**Distance to the site's neighbours and maximum gap near the Fermi level for a set of point defects in crystals that contain aluminium**

For 9 point defects in crystals that contain aluminium, we calculated the distance to the site's neighbours and maximum gap near the Fermi level with LAK, using VASP. The results are collected in the table.

```
crystal     crystal structure                                           defect  mean distance to neighbours (Å)  max. gap near the Fermi level (eV)
AlIn4As5                  R3m                                           25% Cd                             2.70                                0.25
Al3GaSb2P2              P-4m2                        S-doped, cell of 32 atoms                             2.50                                1.05
AlCl3                       –                                    25% Ge, sheet                             2.48                                3.61
Al4AsP3                 P-4m2  25% Ge, +1.5% biaxial strain in the (001) plane                             2.46                                1.55
Al3In2N5                 R-3m                       Ti-doped, cell of 40 atoms                             2.23                                1.99
Sc2Al3GaN6               Amm2                        O-doped, cell of 24 atoms                             2.22                                2.55
Al5GaN6                    Cm                                          16.7% C                             2.00                                3.20
Al2GaN3                P6_3mc                       Ge-doped, cell of 48 atoms                             1.98                                3.35
MgAl2O4                   R3m                        N-doped, cell of 28 atoms                             1.98                                4.18
```

Crystals with a larger distance to the site's neighbours tend to have a smaller maximum gap near the Fermi level. AlCl3 with 25% Ge and O-doped Sc2Al3GaN6 go against this tendency. The distance to the site's neighbours is 2.48 Å for AlCl3 with 25% Ge and 2.22 Å for O-doped Sc2Al3GaN6, so it is larger for AlCl3 with 25% Ge, but the maximum gap near the Fermi level of AlCl3 with 25% Ge is larger: 3.61 eV compared with 2.55 eV. A close distance to the site's neighbours does not mean a close maximum gap near the Fermi level. For S-doped Al3GaSb2P2, the distance to the site's neighbours is 2.50 Å and the maximum gap near the Fermi level 1.05 eV, for AlCl3 with 25% Ge the distance to the site's neighbours is 2.48 Å and the maximum gap near the Fermi level 3.61 eV. If you split the table into the 4 crystals that contain nitrogen and the rest, the mean distance to the site's neighbours is 2.11 Å for the first group and 2.42 Å for the second.